Computed values of band gaps, crystals of space group Cm

This table holds the calculated band gaps of 10 crystals of space group Cm. The calculations were done in VASP at the LAK level. All calculations start from structures relaxed beforehand with PBEsol. Unlike the other columns, the mean atomic mass is simply worked out from the formula.

```
crystal,band gap (eV),mean atomic mass (u)
Sc3AlGaInN6,3.01,36
GeB12C2,2.85,15
Zn3HgS4,2.06,66
Al2GaIn3N6,1.86,46
TiSiC2,1.39,25
In4I2BrCl,1.37,104
NiPd6PtSi4Ge4,0.00,81
Zr3Hf3N4,0.00,87
Cd2Cu2SeS3,0.00,66
Ge6SnC,0.00,71
```

TiSiC2 has a band gap of 1.39 eV and In4I2BrCl one of 1.37 eV, nearly the same. The mean atomic mass, however, comes out as 25 u for TiSiC2 and 104 u for In4I2BrCl. In most cases, the crystal with the larger band gap has the lower mean atomic mass. This does not hold for In4I2BrCl and Cd2Cu2SeS3. The band gap of In4I2BrCl is larger (1.37 eV against 0.00 eV), but its mean atomic mass of 104 u is higher than the 66 u of Cd2Cu2SeS3. The mean band gap is 2.08 eV for the 3 crystals that contain indium and 0.90 eV for all others.